For this report, the volume per atom, Fermi velocity and density of states near the Fermi level of 10 crystals that contain copper were calculated with PBEsol using VASP 6.6.1, and the results are collected in the following table. The mean atomic mass is included for comparison, and it is obtained from the chemical formula rather than from the calculations.

| crystal | volume per atom (Å³) | mean Fermi velocity (×10⁵ m/s) | mean atomic mass (u) | DOS within 0.2 eV of the Fermi level (states/eV per atom) |
|---|---|---|---|---|
| Co2CuMo (P4/mmm) | 11.5 | 2.6 | 69 | 1.12 |
| HfCu (CsCl type) | 16.3 | 2.6 | 121 | 1.43 |
| TiCu2Pt (Heusler) | 13.2 | 2.9 | 93 | 1.12 |
| Cu2PtIr (R3m) | 13.2 | 3.5 | 129 | 0.93 |
| CuGeAsSe (R3m) | 21.5 | 4.3 | 73 | 0.17 |
| CuIrSbAs (P3m1) | 17.9 | 5.2 | 113 | 0.64 |
| ZnCuH2 (P4/mmm) | 8.4 | 9.1 | 33 | 0.24 |
| InCuAgSn (P3m1) | 20.8 | 9.7 | 101 | 0.38 |
| ZnCu2 (I4/mmm) | 12.0 | 10.5 | 64 | 0.30 |
| CuBi (rock salt) | 21.1 | 12.1 | 136 | 0.45 |

The density of states near the Fermi level and the Fermi velocity appear to be inversely linked, since a higher density of states near the Fermi level generally comes with a lower Fermi velocity in this set. One exception can be seen when comparing CuBi with CuGeAsSe. Although CuBi has the higher density of states near the Fermi level (0.45 states/eV per atom against 0.17 states/eV per atom), its Fermi velocity of 12.1 ×10⁵ m/s is higher than that of CuGeAsSe, which is 4.3 ×10⁵ m/s.